Below are 7 films with (001) faces with their density of states near the Fermi level and work function. Every value comes from an AM05 calculation in Quantum ESPRESSO 7.5. The geometries are those obtained by relaxing each crystal with PBEsol.

| crystal | crystal structure | film | DOS within 0.2 eV of the Fermi level (states/eV per atom) | work function (eV) |
|---|---|---|---|---|
| VNiPt(001) | C2/c | 8.5 Å | 1.115 | 5.0 |
| WSi2(001) | I4/mmm | 3.9 Å | 1.083 | 4.4 |
| CsSi(001) | Cmcm | 5.8 Å | 1.040 | 2.5 |
| VO2(001) | rutile | 5.6 Å | 0.511 | 4.6 |
| HfN(001) | rock salt | 4.5 Å | 0.466 | 3.0 |
| Ta(001) | bcc | 6.6 Å | 1.248 | 3.8 |
| Ag2Au3(001) | – | 7 Å, Ag at the surface | 0.273 | 4.2 |

The density of states near the Fermi level ranges from 0.273 states/eV per atom for Ag2Au3(001) to 1.248 states/eV per atom for Ta(001). Knowing the work function of a crystal here says little about its density of states near the Fermi level.